Mean nearest-neighbour distance and minimum direct gap for a set of crystals of four elements

The table below lists the mean nearest-neighbour distance and minimum direct gap of 8 crystals of four elements, as calculated with RPBE in GPAW 26.7.0.

```
crystal             mean nearest-neighbour distance (Å)  minimum direct gap (eV)
Al3GaSb2As2 (Fmm2)                               2.5810                      0.5
Mg2TiSiO6 (R3)                                   1.8904                      3.4
LaScAl2O6 (Fm-3m)                                2.0429                      1.7
HfTiPb2O6 (I4/m)                                 2.1548                      2.4
AlGaCu2O4 (P-3m1)                                1.9297                      1.7
ZnCd2SeS2 (P3m1)                                 2.5105                      1.1
Ba2ZrSnO6 (Fm-3m)                                2.2898                      3.6
Al2InSbAs2 (I-4m2)                               2.5932                      0.5
```

Separating the 5 crystals that contain oxygen from the others gives mean minimum direct gap values of 2.6 eV and 0.7 eV respectively. Crystals with a larger minimum direct gap tend, on the whole, to have a smaller mean nearest-neighbour distance. An exception is Ba2ZrSnO6 compared with AlGaCu2O4: its minimum direct gap is larger, 3.6 eV against 1.7 eV, yet its mean nearest-neighbour distance, 2.2898 Å, is larger than the 1.9297 Å of AlGaCu2O4.